The table lists the density, formation energy and mean nearest-neighbour distance of 19 crystals that contain tantalum, which we calculate with r2SCAN in the unnamed code. The calculations do not produce the mean atomic mass, which follows from the chemical formula.

```
crystal     structure  density (g/cm³)  formation energy (eV/atom)  mean nearest-neighbour distance (Å)  mean atomic mass (u)
TaBiO4           P2/c             9.43                      -2.395                                 2.01                  75.7
Hf2Ti3TaN6         Cm            10.13                      -1.766                                 2.14                  63.8
TiTaN2         P4/mmm            10.56                      -1.500                                 2.15                  64.2
TaSnS2       P6_3/mmc             7.21                      -0.960                                 2.56                  90.9
HfTa5C6         P-3m1            14.14                      -0.822                                 2.24                  96.3
Ta2NbC3        I4/mmm            12.17                      -0.731                                 2.21                  81.8
TaNbV2C4       P4/mmm             8.62                      -0.592                                 2.15                  53.0
TaMoSi          P-62m            11.08                      -0.567                                 2.56                 101.7
TiTaAl2        I4/mmm             7.24                      -0.386                                 2.81                  70.7
TiTaC2          P-4m2             7.75                      -0.357                                 2.06                  63.2
Ta2CuIr        I4/mmm            16.77                      -0.233                                 2.78                 154.4
TaWMoC2           R3m            13.41                      -0.149                                 2.15                  97.0
Ta2CuRu          P4mm            14.26                      -0.148                                 2.65                 131.6
TaNb2          I4/mmm            11.27                      -0.003                                 2.85                 122.3
TiTaNb2          P4mm             9.69                       0.045                                 2.84                 103.7
TaAlWMo         F-43m            12.64                       0.047                                 2.75                 121.9
TaCu5RhMo        Amm2            10.99                       0.140                                 2.57                  87.2
TaCo2Ag        P4/mmm            12.70                       0.246                                 2.60                 101.7
TaGaCd2Bi4       Pmm2             7.74                       0.359                                 2.77                 163.9
```

- The mean nearest-neighbour distance mostly increases along with the formation energy: a higher formation energy usually comes with a larger mean nearest-neighbour distance.
- The tendency does not hold for TiTaC2 and TaSnS2. With a formation energy of -0.357 eV/atom, TiTaC2 exceeds TaSnS2 (-0.960 eV/atom) in this respect, but its mean nearest-neighbour distance of 2.06 Å is smaller than that of TaSnS2, which is 2.56 Å.
- TaCu5RhMo also departs from the trend. It has the higher formation energy (0.140 eV/atom against -0.386 eV/atom for TiTaAl2), yet its mean nearest-neighbour distance is smaller (2.57 Å against 2.81 Å).
- The mean nearest-neighbour distance separates TaWMoC2 (2.15 Å) clearly from Ta2CuRu (2.65 Å), even though their values of formation energy are nearly equal at -0.149 eV/atom and -0.148 eV/atom.
- The highest formation energy belongs to TaGaCd2Bi4, with 0.359 eV/atom. At the other end, the formation energy of TaBiO4 is lowest, with -2.395 eV/atom.

Whether each of these crystals can actually be made lies outside what these calculations show, and some exist only on paper.